**Calculated surface energy and mean nearest-neighbour distance for films with (10-10) faces**

Below are the surface energy and mean nearest-neighbour distance of 12 films with (10-10) faces. Every value was computed with PET-OMat-S using UPET 0.3.1.

| crystal | crystal structure | film | surface energy (J/m²) | mean nearest-neighbour distance (Å) |
|---|---|---|---|---|
| RbMnBr3(10-10) | P6_3/mmc | 19.8 Å | 0.0 | 2.8928 |
| MgTe(10-10) | P6_3mc | 3.9 Å | 0.3 | 2.7366 |
| Zn(10-10) | hcp | 6.8 Å | 0.5 | 2.7113 |
| NiCuTe2(10-10) | P-3m1 | 14.3 Å | 0.4 | 2.6188 |
| AlCu(10-10) | R-3m | 4.0 Å | 1.1 | 2.4885 |
| CoAg(10-10) | R-3m | 4.7 Å | 1.0 | 2.4513 |
| Co2Pd(10-10) | P6_3/mmc | 14.5 Å | 1.9 | 2.4411 |
| CoNi(10-10) | R-3m | 4.9 Å | 2.4 | 2.4032 |
| TaN(10-10) | NiAs type | 7.6 Å | 1.7 | 2.1604 |
| Zr2CN(10-10) | R-3m | 4.7 Å | 2.9 | 2.1132 |
| TiMoN2(10-10) | P-3m1 | 7.4 Å | 1.7 | 2.0882 |
| Ti3CN2(10-10) | P-3m1 | 7.8 Å | 3.0 | 1.9910 |

- A larger mean nearest-neighbour distance tends to go with a lower surface energy, although not in every case.
- This does not hold for CoNi(10-10) and TiMoN2(10-10). The mean nearest-neighbour distance of CoNi(10-10) is larger (2.4032 Å against 2.0882 Å), but its surface energy of 2.4 J/m² is higher than the 1.7 J/m² of TiMoN2(10-10).
- The mean nearest-neighbour distance ranges from 1.9910 Å for Ti3CN2(10-10) up to 2.8928 Å for RbMnBr3(10-10).